Lattice parameter a, density and maximum zone-centre phonon frequency without LO shift of crystals with the Heusler structure

The table lists the lattice parameter a, density and maximum zone-centre phonon frequency without LO shift of 7 crystals with the Heusler structure, all calculated with PET-OMat-S in UPET.

| crystal | a (Å) | density (g/cm³) | max. phonon at Γ, no LO shift (cm⁻¹) |
|---|---|---|---|
| Ac2ZnHg | 7.9768 | 9.42 | 80.5 |
| CuAu2Sn | 6.6349 | 13.10 | 113.3 |
| Cu2AuSn | 6.3815 | 11.32 | 150.1 |
| ZnCu2Ge | 6.0591 | 7.92 | 151.1 |
| LiGa2Sn | 6.9584 | 5.23 | 176.2 |
| MnGaNi2 | 5.7876 | 8.29 | 249.1 |
| ZrAlCu2 | 6.2370 | 6.72 | 252.2 |

On the whole, the maximum zone-centre phonon frequency without LO shift falls as the density rises: where the density is higher, the maximum zone-centre phonon frequency without LO shift is mostly lower. One exception involves CuAu2Sn and Ac2ZnHg. Although CuAu2Sn has the higher density, with 13.10 g/cm³ against 9.42 g/cm³, its maximum zone-centre phonon frequency without LO shift of 113.3 cm⁻¹ is higher than that of Ac2ZnHg, 80.5 cm⁻¹. CuAu2Sn has the highest density in the table, 13.10 g/cm³, and LiGa2Sn the lowest, 5.23 g/cm³.